Crystals that contain tantalum: formation energy, volume per atom and density

This data set lists the formation energy, volume per atom and density of 11 crystals that contain tantalum, all calculated with r2SCAN in the unnamed code.

```
crystal              formation energy (eV/atom)  volume per atom (Å³)  density (g/cm³)
TaNb (R-3m)                              0.1051                  18.5            12.27
TaW2C (R-3m)                             0.0035                  14.0            16.58
TiTaSiC3 (Imm2)                         -0.2701                  10.0             8.13
Ta2Cl (C2/m)                            -0.1243                  17.9            12.27
ZrTa3C4 (Pmmm)                          -0.8368                  11.5            12.29
Ba3TaRu2O9 (P4/mmm)                     -2.4801                  13.3             7.83
Hf2Ta3C5 (Immm)                         -0.9257                  11.6            13.74
Ta3C2N (R32)                            -0.6623                  11.2            14.33
Ta2PtRu (I4/mmm)                        -0.5167                  15.9            17.16
TiTaNb3Ru5 (Pm)                         -0.4398                  15.5            10.86
TaNb3B4 (Pm-3m)                         -0.6895                  12.2             8.57
```

Ta2PtRu has the highest density in this set, 17.16 g/cm³, while Ba3TaRu2O9 has the lowest, 7.83 g/cm³. Comparing the density with the formation energy across the table, no clear pattern appears.